We calculated the formation energy, mean nearest-neighbour distance and maximum zone-centre phonon frequency without LO shift of 10 crystals that contain hafnium with RPBE, using SIESTA, and the results are given below.

| crystal | structure | formation energy (eV/atom) | mean nearest-neighbour distance (Å) | max. phonon at Γ, no LO shift (cm⁻¹) |
|---|---|---|---|---|
| HfMoN2 | P-3m1 | -0.87 | 2.244 | 515.20 |
| HfNbC2 | P4/mmm | -0.82 | 2.290 | 602.51 |
| LiHf2 | I4/mmm | 0.15 | 3.058 | 387.34 |
| HfSiC2 | P-4m2 | -0.02 | 2.023 | 732.93 |
| HfC | rock salt | -1.00 | 2.338 | 417.82 |
| HfSiO4 | F-43m | -2.87 | 1.696 | 1038.88 |
| HfSi2GeO8 | Immm | -2.28 | 1.858 | 877.48 |
| Hf2Co | antifluorite | -0.03 | 2.695 | 195.70 |
| HfN | rock salt | -1.74 | 2.288 | 458.74 |
| HfNbCl6 | Fm-3m | -1.40 | 2.471 | 366.90 |

Of all entries, the maximum zone-centre phonon frequency without LO shift was highest for HfSiO4 (1038.88 cm⁻¹) and lowest for Hf2Co (195.70 cm⁻¹). Crystals with a higher maximum zone-centre phonon frequency without LO shift mostly had a smaller mean nearest-neighbour distance. This did not hold for HfNbC2 and HfMoN2. HfNbC2 had a higher maximum zone-centre phonon frequency without LO shift (602.51 cm⁻¹, against 515.20 cm⁻¹ for HfMoN2), and yet its mean nearest-neighbour distance was larger: 2.290 Å against 2.244 Å. Averaged over the 3 crystals that contain silicon, the maximum zone-centre phonon frequency without LO shift was 883.10 cm⁻¹, compared with 420.60 cm⁻¹ for the others.